Calculated ionisation energy, electron affinity and minimum direct gap for 15 films that contain oxygen are given in the table. The calculations used LDA as implemented in SIESTA. The crystal structures had been relaxed with HSE06 before these calculations.

```
crystal,crystal structure,film,ionisation energy (eV),electron affinity (eV),minimum direct gap (eV)
SrCa4O5(010),C2/m,3.4 Å,3.591,0.64,3.0
SrO2(100),Cmcm,12.9 Å,3.922,1.27,2.7
CuScO2(11-20),R-3m,4.8 Å,4.399,2.31,2.1
K2Ge2Pb2O7(10-10),P-3,10.0 Å,4.621,2.31,2.3
TaNO(110),P2_1/c,10.5 Å,5.519,3.81,1.7
CaAl2O4(010),P2_1/m,9.4 Å,5.727,1.40,4.3
HfO2(110),Pca2_1,10.9 Å,5.887,2.05,4.1
ZrGeO4(101),I4_1/a,13.3 Å,6.236,2.92,3.4
Li3AlGa2O6(010),Cm,9.2 Å,6.268,4.39,1.9
ZnGeO3(10-11),R-3,4.1 Å,6.405,4.15,2.4
BaMoO4(001),I4_1/a,6.3 Å,6.731,2.70,4.0
Ga2O3(010),Pbcn,10.0 Å,6.921,5.95,1.0
ScTaO4(110),P2/c,3.7 Å,7.013,3.44,3.7
TaGaO4(001),P2/c,12.4 Å,7.016,4.19,2.8
ScHfTaO6(100),P4_2nm,7.2 Å,7.826,4.55,3.4
```

SrCa4O5(010) shows the lowest ionisation energy (3.591 eV), and ScHfTaO6(100) the highest (7.826 eV). The ionisation energy and the electron affinity broadly rise together. Crystals with a higher ionisation energy mostly also have a larger electron affinity. This does not hold for ScTaO4(110) and Li3AlGa2O6(010). Although the ionisation energy of ScTaO4(110) is higher (7.013 eV compared with 6.268 eV), its electron affinity is smaller (3.44 eV compared with 4.39 eV). Averaged over the 4 crystals that contain tantalum, the ionisation energy is 6.843 eV. For the rest of the table the mean is 5.519 eV.